Single layers: calculated band gap and effective electron mass

For 7 single layers, the band gap and effective electron mass given below were obtained from PBE+D3 calculations performed with CP2K.

| crystal | band gap (eV) | electron mass (mₑ) |
|---|---|---|
| SiPH6F | 5.2 | 0.46 |
| GePH6F | 4.7 | 0.60 |
| PbO | 2.5 | 0.37 |
| ZnSn3O4 | 2.5 | 0.66 |
| Cd2SbPS6 | 1.4 | 0.22 |
| SnSe2 | 0.8 | 0.33 |
| GaInTeSe | 0.5 | 0.16 |

In general, a larger band gap is accompanied by a larger effective electron mass. Not all crystals follow this pattern. The band gap is larger for SiPH6F (5.2 eV) than for ZnSn3O4 (2.5 eV), whereas the effective electron mass of SiPH6F (0.46 mₑ) is smaller than that of ZnSn3O4 (0.66 mₑ).